### Summary of calculated formation energy, volume per atom, density and band gap in crystals of space group Pm-3m that contain bromine

This table covers 10 crystals of space group Pm-3m that contain bromine. The formation energy, volume per atom, density and band gap shown for each were computed with r2SCAN, and the runs were done in VASP.

| crystal | formation energy (eV/atom) | volume per atom (Å³) | density (g/cm³) | band gap (eV) |
|---|---|---|---|---|
| Li4Br3Cl | -1.897 | 19.374 | 3.25 | 6.29 |
| Li4IBr3 | -1.738 | 22.195 | 3.69 | 5.66 |
| Na4Br3Cl | -1.946 | 25.164 | 3.03 | 5.22 |
| KLi3Br4 | -1.775 | 25.671 | 3.07 | 5.04 |
| Li4I3Br | -1.567 | 25.415 | 3.99 | 4.90 |
| Ba3CaBr8 | -2.574 | 36.330 | 4.16 | 4.36 |
| Ca3AsBr3 | -2.127 | 29.771 | 3.47 | 2.01 |
| Ag4Br3Cl | -0.557 | 23.489 | 6.24 | 1.16 |
| GaBi3Br3 | -0.234 | 32.423 | 6.85 | 0.00 |
| La3GaBr3 | -1.719 | 33.008 | 5.22 | 0.00 |

Crystals with a higher density mostly have a smaller band gap, though the trend is not strict. One exception is Li4Br3Cl, with a density of 3.25 g/cm³ and a band gap of 6.29 eV, compared with Na4Br3Cl, with a density of 3.03 g/cm³ and a band gap of 5.22 eV. Its density is higher, but its band gap is larger. The mean band gap is 5.47 eV for the 4 crystals that contain lithium and 2.12 eV for all others.